Elemental crystals: computed mean nearest-neighbour distance, maximum zone-centre phonon frequency without LO shift, minimum optical phonon frequency and band gap

The table below lists mean nearest-neighbour distance, maximum zone-centre phonon frequency without LO shift, minimum optical phonon frequency and band gap for 7 elemental crystals, all calculated with GFN1-xTB in tblite.

```
crystal  structure  mean nearest-neighbour distance (Å)  max. phonon at Γ, no LO shift (cm⁻¹)  min. optical phonon at Γ (cm⁻¹)  band gap (eV)
Ge            Cmcm                                 2.49                                 238.7                            24.87           0.00
C           I4/mmm                                 1.52                                1352.7                           758.34           5.81
C             Cmcm                                 1.52                                1379.1                           234.45           6.08
C              R-3                                 1.50                                1283.5                           755.24           4.50
C             Ia-3                                 1.47                                1351.5                           791.18           2.82
C             R-3m                                 1.42                                1501.9                           764.15           0.00
C             Fmmm                                 1.42                                1501.5                           764.06           0.00
```

For maximum zone-centre phonon frequency without LO shift, the range runs from 238.7 cm⁻¹ for Ge up to 1501.9 cm⁻¹ for C (R-3m). In most cases a larger mean nearest-neighbour distance goes along with a lower maximum zone-centre phonon frequency without LO shift. C (Cmcm) and C (Ia-3) are a case where it does not hold. C (Cmcm) has 1.52 Å for mean nearest-neighbour distance and C (Ia-3) has 1.47 Å, yet the maximum zone-centre phonon frequency without LO shift of C (Cmcm) is higher, at 1379.1 cm⁻¹ against 1351.5 cm⁻¹.